Calculations with LAK in VASP have given us the densities of states near the Fermi level of 7 crystals of space group I4/mmm, which are set out in the table below. The geometries entering these calculations come from an earlier relaxation with PBE. The mean atomic mass depends only on the formula, so it is not an outcome of the calculations.

| crystal | mean atomic mass (u) | DOS within 0.2 eV of the Fermi level (states/eV per atom) |
|---|---|---|
| WSi2 | 80 | 0.064 |
| KLaBi | 129 | 0.461 |
| RbLaBi | 144 | 0.470 |
| CsLaBi | 160 | 0.474 |
| NaLaBi | 124 | 0.475 |
| LaNi2Ge2 | 80 | 0.748 |
| VPd3 | 93 | 0.778 |

The mean atomic mass and the density of states near the Fermi level do not appear to be connected in any clear way for these crystals. For the series NaLaBi 0.475 states/eV per atom, KLaBi 0.461 states/eV per atom, RbLaBi 0.470 states/eV per atom, CsLaBi 0.474 states/eV per atom, in which one element is exchanged for heavier members of its group, the density of states near the Fermi level changes direction along the way. Among these crystals, VPd3 has the highest density of states near the Fermi level, at 0.778 states/eV per atom, while WSi2 has the lowest, at 0.064 states/eV per atom.